### Calculated density of states near the Fermi level and Fermi velocity for crystals of two elements

The following table covers 11 crystals of two elements and gives their density of states near the Fermi level and Fermi velocity as calculated with optB88-vdW in CP2K 2026.2. The structures are relaxed with PBEsol first and then used as they are.

| crystal | DOS within 0.2 eV of the Fermi level (states/eV per atom) | mean Fermi velocity (×10⁵ m/s) |
|---|---|---|
| La3Sc (Imm2) | 1.57 | 2.3 |
| TiRh (P4/nmm) | 1.12 | 3.1 |
| AlRu3 (Immm) | 0.91 | 3.3 |
| Nb3Al (R-3m) | 0.80 | 4.6 |
| Pt2Mo (Immm) | 0.60 | 5.5 |
| AuPt (R-3m) | 0.58 | 6.4 |
| NbPt2 (Immm) | 0.54 | 6.3 |
| ScSi (Cmcm) | 0.53 | 4.2 |
| W2Mo (CdI2 type) | 0.52 | 7.9 |
| ZrAl3 (Cu3Au type) | 0.44 | 7.5 |
| NiSi2 (fluorite) | 0.29 | 7.0 |

The density of states near the Fermi level ranges from 0.29 states/eV per atom for NiSi2 up to 1.57 states/eV per atom for La3Sc. Crystals with a higher Fermi velocity mostly have a lower density of states near the Fermi level. One exception is Pt2Mo compared with ScSi. Its Fermi velocity is higher (5.5 ×10⁵ m/s against 4.2 ×10⁵ m/s), while its density of states near the Fermi level is higher (0.60 states/eV per atom against 0.53 states/eV per atom).